## Point defects in crystals that contain tantalum: distance to the site's neighbours and substitution energy

Calculations with PBE in CP2K gave the distance to the site's neighbours and substitution energy of 8 point defects in crystals that contain tantalum, which are collected in this table.

```
crystal    crystal structure                                                               defect  mean distance to neighbours (Å)  substitution energy (eV)
Ta2NbN3                P-6m2                                            S-doped, cell of 24 atoms                           2.3501                     2.488
TaSe2                      –                                    Bi-doped, sheet, cell of 36 atoms                           3.0503                     1.975
Sr2TiTaO6             P4/mmm                                           Na-doped, cell of 40 atoms                           2.8580                     1.373
TiTaAl6                 Cmmm  Sn-doped, +1.5% biaxial strain in the (001) plane, cell of 32 atoms                           2.8881                     1.259
HfTaPtSe6                  –                                    As-doped, sheet, cell of 27 atoms                           2.6403                     0.924
ScTaMo4                F-43m                                           Zr-doped, cell of 24 atoms                           3.1514                    -0.262
TaTe4                   Cccm                                           Ti-doped, cell of 30 atoms                           2.8956                    -1.077
TaC                  WC type                                            O-doped, cell of 36 atoms                           2.3184                    -4.032
```

The highest substitution energy in the table, 2.488 eV, was found for S-doped Ta2NbN3. The lowest, -4.032 eV, was found for O-doped TaC. In this set of crystals, the distance to the site's neighbours gave no clear indication of the substitution energy. Although S-doped Ta2NbN3 and O-doped TaC were almost equal in distance to the site's neighbours (2.3501 Å and 2.3184 Å), their substitution energy was not: 2.488 eV for S-doped Ta2NbN3 and -4.032 eV for O-doped TaC.